# Work function and density of states near the Fermi level across films that contain oxygen

For 10 films that contain oxygen, the work function and density of states near the Fermi level were calculated with r2SCAN, using the unnamed code. The results are collected in the table that follows. All structures entered the calculations already relaxed, the relaxation having been done with PBE.

| crystal | crystal structure | film | work function (eV) | DOS within 0.2 eV of the Fermi level (states/eV per atom) |
|---|---|---|---|---|
| Ca3Cu2Cl2O4(101) | I4/mmm | 3.8 Å | 5.27 | 0.29 |
| SrNb2PbO6(100) | I-42m | 11.5 Å | 3.11 | 0.30 |
| Li2CrO3(010) | Cc | 12.7 Å | 5.34 | 0.27 |
| IrWO5(110) | Amm2 | 5.5 Å | 7.51 | 0.55 |
| VO2(100) | P4_2/mnm | 6.9 Å | 6.06 | 0.37 |
| TaWO4(100) | P-42_1m | 5.0 Å | 5.16 | 0.39 |
| SrRuO3(001) | Pnma | 11.2 Å | 4.30 | 0.25 |
| IrMoO5(010) | Amm2 | 9.9 Å | 5.34 | 0.30 |
| RuBiO3(11-20) | R3c | 11.6 Å | 4.77 | 0.59 |
| HfWO4(010) | Cmmm | 10.5 Å | 3.21 | 0.62 |

- The spread in density of states near the Fermi level is bounded by SrRuO3(001), at 0.25 states/eV per atom, and HfWO4(010), at 0.62 states/eV per atom.
- In this table, the density of states near the Fermi level and the work function show no clear relation to each other.
- Separating out the 3 crystals that contain tungsten gives an average density of states near the Fermi level of 0.52 states/eV per atom for this group and 0.34 states/eV per atom for all others.